Calculations with LDA in SIESTA 5.4.2 supplied the net spin moment per atom and mean nearest-neighbour distance shown here for 6 crystals that contain palladium. Unlike the other columns, the mean atomic mass comes directly from the formula, not from calculation.

| crystal | net moment per atom (μB) | mean atomic mass (u) | mean nearest-neighbour distance (Å) |
|---|---|---|---|
| FeNi2Pd (R3m) | 1.03 | 69.91 | 2.4570 |
| FePdTe2Se2 (P2/m) | 0.17 | 95.90 | 2.4603 |
| Ni3Pd (Cu3Au type) | 0.55 | 70.62 | 2.5009 |
| FePd (CsCl type) | 1.66 | 81.13 | 2.5680 |
| NiPd2Pt2 (Cm) | 0.30 | 132.34 | 2.6565 |
| Hf2CoPd (Heusler) | 0.00 | 130.58 | 2.7427 |

At 2.7427 Å, the mean nearest-neighbour distance of Hf2CoPd is the largest listed. FeNi2Pd sits at the other end with 2.4570 Å. In general, a higher mean atomic mass goes with a larger mean nearest-neighbour distance in this table. Consider FePdTe2Se2 and Ni3Pd. Although the mean atomic mass of FePdTe2Se2 is higher (95.90 u against 70.62 u), its mean nearest-neighbour distance is smaller: 2.4603 Å against 2.5009 Å.